**A comparison of degree of spin polarisation near the Fermi level and net spin moment per atom in crystals of space group I-4m2**

This section looks at 12 crystals of space group I-4m2. For each of them, the degree of spin polarisation near the Fermi level and net spin moment per atom were calculated with PBE, using SIESTA 5.4.2. Before these calculations, the crystal structures were relaxed with PBEsol, which is another method.

```
crystal    degree of spin polarisation (%)  net moment per atom (μB)
TiVO4                                   94                       0.2
CoNiCu2                                 73                       0.5
AlCoNiCu                                65                       0.3
CoNiPt2                                 59                       0.8
ZrVIrSi2                                48                       0.4
FeCoB2                                  47                       0.4
TlFeNiS2                                44                       0.4
LaCoCuSi2                               27                       0.1
ZrCoNiSi2                               11                       0.1
Co2PtIr                                  6                       0.9
LaCoPdSi2                                2                       0.2
ZrMnC                                    1                       0.7
```

Knowing the degree of spin polarisation near the Fermi level of a crystal here does not say much about its net spin moment per atom. A mean net spin moment per atom of 0.2 μB is found for the 4 crystals that contain silicon, while the other crystals have a mean of 0.5 μB.